Table of density and elastic constant C44: crystals that contain lithium

For this table we calculated the density and elastic constant C44 of 14 crystals that contain lithium, using LDA as implemented in GPAW 26.7.0. Mean atomic masses are taken from the formulas and are not part of the calculated output.

```
crystal                mean atomic mass (u)  density (g/cm³)  C44 (GPa)
NaLi2P (Heusler)                       17.0              2.0         38
CaLi2 (cubic Laves)                    18.0              1.2          9
LiAlSi (half-Heusler)                  20.7              2.1         62
Li6MgCl8 (Fm-3m)                       23.3              2.3         24
LiAlS2 (R-3m)                          24.5              2.7         39
Li2Y (cubic Laves)                     34.3              2.6          7
LiAlGe (half-Heusler)                  35.5              3.4         60
Li3Au (Fm-3m)                          54.4              6.3         30
Li3Bi (Fm-3m)                          57.4              5.4         47
Li2Pt (P6/mmm)                         69.7              9.0         20
Li2CuBi (Heusler)                      71.6              7.5         44
LiHgP (half-Heusler)                   79.5              7.3         43
Li2AgAu (Heusler)                      79.7              9.4         46
LiYTe2 (R-3m)                          87.8              5.5         21
```

In this table, elastic constant C44 and density do not appear to be related in any clear way. Averaged over the 3 crystals that contain aluminium, the elastic constant C44 is 54 GPa. For the remaining crystals it is 30 GPa.